**Table of silver vacancies with defect formation energy and density of states near the Fermi level**

I computed defect formation energy and density of states near the Fermi level for 6 silver vacancies with PBEsol, using GPAW. The results are in the table.

```
crystal   crystal structure                                                defect  defect formation energy (eV)  DOS within 0.4 eV of the Fermi level (states/eV per atom)
Ag3As                P6_3cm            Ag vacancy (site 3 of 4), cell of 23 atoms                           0.2                                                       0.24
AlAg                WC type                          Ag vacancy, cell of 35 atoms                           0.3                                                       0.24
ZnAg3            Cu3Au type                          Ag vacancy, cell of 31 atoms                           0.8                                                       0.28
AlCu2Ag2               I4mm  Ag vacancy (next to 8 Ag and 5 Cu), cell of 24 atoms                           1.1                                                       0.28
Mg6AgAu              P4/mmm                          Ag vacancy, cell of 31 atoms                           1.2                                                       0.34
KAgMo2C2              P-6m2                          Ag vacancy, cell of 23 atoms                           1.6                                                       0.70
```

The defect formation energy ranges from 0.2 eV for the Ag vacancy in Ag3As to 1.6 eV for the Ag vacancy in KAgMo2C2. Where the defect formation energy is higher, the density of states near the Fermi level is mostly higher as well.

Neutral defects only. Each energy is for atoms exchanged with the pure elements.